## Calculated ionisation energy, band gap and electron affinity of films that contain aluminium

For 17 films that contain aluminium, the ionisation energy, band gap and electron affinity were calculated with PBE+D3(BJ), using GPAW, and the results are collected in the table. Lattice and atomic positions were taken from an earlier relaxation carried out with PBEsol.

| crystal | crystal structure | film | ionisation energy (eV) | band gap (eV) | electron affinity (eV) |
|---|---|---|---|---|---|
| AlN(110) | rock salt | 5.7 Å | 4.6 | 0.81 | 3.8 |
| GaAlSb2(11-20) | R3m | 4.3 Å | 4.8 | 1.26 | 3.5 |
| AlIn4Sb3As2(010) | Cm | 4.5 Å | 4.8 | 1.40 | 3.4 |
| AlGaInSb3(010) | Imm2 | 4.4 Å | 4.8 | 0.86 | 4.0 |
| Al2PN(11-20) | R3m | 8.6 Å | 5.0 | 0.69 | 4.3 |
| GaAlAs2(11-20) | R3m | 18.0 Å | 5.1 | 0.89 | 4.2 |
| Al5AsP4(100) | I-4 | 4.4 Å | 5.2 | 0.18 | 5.0 |
| AlInAsP(11-20) | R3m | 8.1 Å | 5.2 | 1.33 | 3.9 |
| AlGa2BAs4(11-20) | P3m1 | 3.8 Å | 5.3 | 1.39 | 3.9 |
| GaAlN2(11-20) | P3m1 | 4.7 Å | 5.5 | 1.67 | 3.8 |
| AlGa2P2N(11-20) | P3m1 | 7.3 Å | 5.5 | 1.42 | 4.1 |
| Al4AsP3(010) | Cm | 9.8 Å | 5.6 | 0.92 | 4.7 |
| Al3GaP4(010) | Cm | 9.6 Å | 5.6 | 1.79 | 3.8 |
| AlGa2N3(010) | Imm2 | 14.2 Å | 5.9 | 2.18 | 3.7 |
| Al2O3(0001) | R-3c | 8.7 Å | 6.6 | 4.86 | 1.8 |
| Al3GaO6(11-20) | R-3 | 4.8 Å | 6.9 | 2.90 | 4.0 |
| AlGaO3(11-20) | R3c | 9.8 Å | 7.1 | 2.32 | 4.7 |

No crystal here exceeds Al2O3(0001) in band gap, which reaches 4.86 eV, and none falls below Al5AsP4(100), which comes to 0.18 eV. The ionisation energy and the band gap move mostly in the same direction: a higher ionisation energy usually goes with a larger band gap. The tendency does not hold for Al5AsP4(100) compared with GaAlSb2(11-20). With 5.2 eV its ionisation energy is higher than the 4.8 eV of GaAlSb2(11-20), while its band gap of 0.18 eV is smaller than 1.26 eV.